Table of formation energy, volume per atom and density for crystals that contain nitrogen

This table reports the formation energy, volume per atom and density of 18 crystals that contain nitrogen, calculated with PBEsol using VASP. Mean atomic masses were obtained from the formulas and are not outputs of the calculations.

| crystal | structure | mean atomic mass (u) | formation energy (eV/atom) | volume per atom (Å³) | density (g/cm³) |
|---|---|---|---|---|---|
| Ni3NCl3 | Pm-3m | 42.3 | 0.0808 | 13.069 | 5.381 |
| MgSnN2 | P-6m2 | 42.8 | −0.3303 | 12.923 | 5.494 |
| Al2GaP2N | I-4m2 | 33.3 | −0.6077 | 16.310 | 3.388 |
| ZrHf2C2N | C2/m | 81.0 | −1.3804 | 12.097 | 11.124 |
| HfNb2N3 | C2/m | 67.7 | −1.4869 | 10.821 | 10.392 |
| In6AsP2N3 | P3m1 | 72.3 | 0.0662 | 20.450 | 5.872 |
| Ga3In5N8 | Cmm2 | 56.0 | −0.2058 | 13.836 | 6.716 |
| Ga2InN3 | Cm | 49.4 | −0.3708 | 12.627 | 6.494 |
| ScInB2N4 | P3m1 | 29.7 | −0.3806 | 10.205 | 4.829 |
| HfNb2CN2 | C2/m | 67.4 | −1.2913 | 11.007 | 10.167 |
| ScNbBr2N2 | P-6m2 | 54.3 | −0.9030 | 17.837 | 5.053 |
| YGaIn4N6 | P-3m1 | 58.5 | −0.2116 | 12.347 | 7.867 |
| YSc4AlN6 | P4mm | 31.6 | −1.8103 | 11.419 | 4.602 |
| Ti7C2N5 | C2/m | 30.7 | −1.6878 | 9.467 | 5.377 |
| YScAlN3 | Imm2 | 33.8 | −1.5833 | 11.445 | 4.905 |
| Zr2HfCN2 | I4mm | 66.8 | −1.6710 | 11.963 | 9.276 |
| ScTaN2 | P6_3/mmc | 63.5 | −1.8563 | 10.580 | 9.963 |
| Nb4MoN5 | Immm | 53.8 | −1.0300 | 10.393 | 8.590 |

Moving to entries with a higher formation energy, one usually finds that the volume per atom is larger as well. One deviation concerns ScInB2N4 and Zr2HfCN2, where the formation energy is higher for ScInB2N4 (−0.3806 eV/atom, compared with −1.6710 eV/atom for Zr2HfCN2) but the volume per atom of ScInB2N4 (10.205 Å³) is smaller than that of Zr2HfCN2 (11.963 Å³). Across the table, the volume per atom ranges from 9.467 Å³ for Ti7C2N5 to 20.450 Å³ for In6AsP2N3.